### Films with (0001) faces: computed ionisation energy, band gap and electron affinity

Listed here are the ionisation energy, band gap and electron affinity of 7 films with (0001) faces. All values were obtained from PBE calculations run in Quantum ESPRESSO.

```
crystal,crystal structure,film,ionisation energy (eV),band gap (eV),electron affinity (eV)
La2O3(0001),P-3m1,6.2 Å,5.613,3.8,1.8
La2Br3Cl3(0001),–,"9 Å, Br at the surface",6.821,3.3,3.6
TiZnO3(0001),R-3,4.7 Å,6.050,2.9,3.1
CaMgSn2O6(0001),–,"10 Å, Ca at the surface",3.633,2.6,1.1
La2I3Cl3(0001),–,"9 Å, I at the surface",6.073,2.3,3.7
Si(0001),P6_3/mmc,"15.8 Å, H-capped",4.533,0.7,3.9
Te(0001),P3_121,5.9 Å,5.566,0.5,5.1
```

The largest band gap in the table is found for La2O3(0001) (3.8 eV), and the smallest band gap for Te(0001) (0.5 eV). A larger band gap mostly goes together with a smaller electron affinity in this table. A counterexample is given by La2Br3Cl3(0001) and CaMgSn2O6(0001). Although La2Br3Cl3(0001) has the larger band gap (3.3 eV against 2.6 eV), a larger electron affinity is obtained for it (3.6 eV against 1.1 eV).